Calculated maximum gap near the Fermi level, change in volume per atom and distance to the site's neighbours for point defects in crystals that contain sulfur

The table below lists the maximum gap near the Fermi level, change in volume per atom and distance to the site's neighbours of 9 point defects in crystals that contain sulfur, all calculated with r2SCAN in the unnamed code.

| crystal | crystal structure | defect | max. gap near the Fermi level (eV) | change in volume (%) | mean distance to neighbours (Å) |
|---|---|---|---|---|---|
| BaS | rock salt | 12.5% N | 1.311 | -3.36 | 3.08 |
| Zn4Cd2Te3S3 | Cm | Hg-doped, cell of 36 atoms | 0.948 | 0.07 | 2.67 |
| MgZnCd2S4 | Pm | 6.25% Cl | 2.146 | 1.78 | 2.68 |
| AlAgS2 | P3m1 | 5.56% Ge | 0.995 | 0.46 | 2.51 |
| Ag2GeS3 | Cmc2_1 | Bi-doped, cell of 36 atoms | 0.969 | 1.62 | 2.65 |
| Pb3SeS2 | I4/mmm | Bi-doped, cell of 30 atoms | 0.370 | 1.10 | 3.12 |
| In2S3 | R-3c | 25% Y | 1.673 | 3.69 | 2.73 |
| Zn5HgSeS5 | P3m1 | Cl-doped, cell of 48 atoms | 1.049 | 1.49 | 2.58 |
| CdS | zinc blende | Lu-doped, cell of 32 atoms | 1.656 | 1.80 | 2.56 |

Bi-doped Pb3SeS2 has the largest distance to the site's neighbours in the table, at 3.12 Å, and AlAgS2 with 5.56% Ge has the smallest distance to the site's neighbours, at 2.51 Å. Taken side by side, the distance to the site's neighbours and the change in volume per atom of these crystals scatter without a clear pattern.